The table below lists the work function and mean nearest-neighbour distance of 10 sheets that contain hafnium, calculated with PBE in VASP 6.6.1.

```
crystal	work function (eV)	mean nearest-neighbour distance (Å)
ZrHfSn2Se8	5.9	2.706
Hf2Sn2Te4SeS3	5.5	2.677
Hf4Te5S3	4.8	2.676
Hf4Te4SeS3	4.9	2.662
ZrHfNbSe6	5.1	2.647
ZrHfTaSe6	5.0	2.639
HfTaSe4	4.9	2.630
Hf3GeSe6S2	5.9	2.604
HfTiSe4	5.3	2.604
ZrHfVSe6	5.5	2.589
```

No clear relation between work function and mean nearest-neighbour distance shows up in this table.